Maximum gap near the Fermi level and maximum atomic spin moment for a set of point defects in crystals that contain selenium

Listed here are 12 point defects in crystals that contain selenium together with their maximum gap near the Fermi level and maximum atomic spin moment, each calculated with PBE in CP2K. Prior to these calculations, all structures had been relaxed using PBEsol.

```
crystal        crystal structure                                                                             defect  max. gap near the Fermi level (eV)  max. spin moment of an atom (μB)
Sb2Se3                         –                                                  Sn-doped, sheet, cell of 35 atoms                                0.22                              0.15
CaY2Te2Se2                  P2/m                                                         Bi-doped, cell of 28 atoms                                0.24                              0.64
VSeO4                     P2_1/c                                                                           3.12% Cl                                0.26                              1.29
MnBi2Se4                    C2/m                                  Mn-on-Bi antisite (6-fold site), cell of 28 atoms                                0.35                              4.60
MnCdSe2                     C2/m                                                Mn-on-Cd antisite, cell of 32 atoms                                0.40                              4.61
KFeSe2                      C2/c                                                       Se vacancy, cell of 31 atoms                                0.53                              3.06
Na3AsSe3                   P2_13                                                          I-doped, cell of 28 atoms                                0.69                              0.67
ZnIn2Se4                     I-4  In vacancy (site 2 of 2), −1% biaxial strain in the (001) plane, cell of 34 atoms                                0.74                              0.22
ZnHgSiSe4                    I-4                                                         Bi-doped, cell of 35 atoms                                1.00                              0.21
SnSe2O6                   P2_1/c                                                                            8.33% N                                1.65                              0.88
SiSeS                         P1                                                                            12.5% P                                1.75                              0.76
NaAl3H6Se2O14               R-3m                                                        H vacancy, cell of 25 atoms                                2.47                              0.79
```

No clear relation between the maximum atomic spin moment and the maximum gap near the Fermi level is apparent in this table. The H vacancy in NaAl3H6Se2O14 shows the largest maximum gap near the Fermi level, 2.47 eV, whereas Sn-doped Sb2Se3 shows the smallest, 0.22 eV.